This table lists the formation energy, mean nearest-neighbour distance and net spin moment per atom of 14 crystals of space group P2/m. The values were calculated with PBEsol in VASP 6.6.1.

| crystal | formation energy (eV/atom) | mean nearest-neighbour distance (Å) | net moment per atom (μB) |
|---|---|---|---|
| TaFeSe2O2 | -1.22 | 2.166 | 0.0 |
| CrMoSb4 | 0.13 | 2.684 | 0.0 |
| MnWB8 | -0.22 | 1.823 | 0.1 |
| ZrTi2VN4 | -1.71 | 2.110 | 0.1 |
| FePdTe2Se2 | -0.27 | 2.450 | 0.1 |
| Ni2AgAu | 0.20 | 2.647 | 0.2 |
| HfNb2VO8 | -2.86 | 1.990 | 0.2 |
| MnNi3F8 | -1.82 | 1.997 | 0.2 |
| Cd2FeAgO4 | -0.80 | 2.106 | 0.5 |
| AlCo3Cu | 0.04 | 2.418 | 0.7 |
| Co5NiCu2 | 0.07 | 2.433 | 1.0 |
| Co4PdPt2Ir | 0.04 | 2.597 | 1.1 |
| Fe3Co4Ni5 | -0.04 | 2.446 | 1.4 |
| FeNi | -0.02 | 2.456 | 1.6 |

When the formation energy is higher, the mean nearest-neighbour distance is usually larger too. Comparing MnWB8 and ZrTi2VN4 shows an exception. The formation energy is higher for MnWB8 (-0.22 eV/atom) than for ZrTi2VN4 (-1.71 eV/atom). The mean nearest-neighbour distance, however, is smaller for MnWB8 (1.823 Å) than for ZrTi2VN4 (2.110 Å).

Another case is AlCo3Cu compared with FePdTe2Se2. Here AlCo3Cu has 0.04 eV/atom for the formation energy and FePdTe2Se2 has -0.27 eV/atom. For the mean nearest-neighbour distance, the value of AlCo3Cu is 2.418 Å and that of FePdTe2Se2 is 2.450 Å. This means that AlCo3Cu has the higher formation energy but a smaller mean nearest-neighbour distance. Of all crystals in the table, CrMoSb4 has the largest mean nearest-neighbour distance, at 2.684 Å. MnWB8 has the smallest mean nearest-neighbour distance, at 1.823 Å. Calculations of this kind do not show whether all of these crystals can be made. Some of them exist only on paper.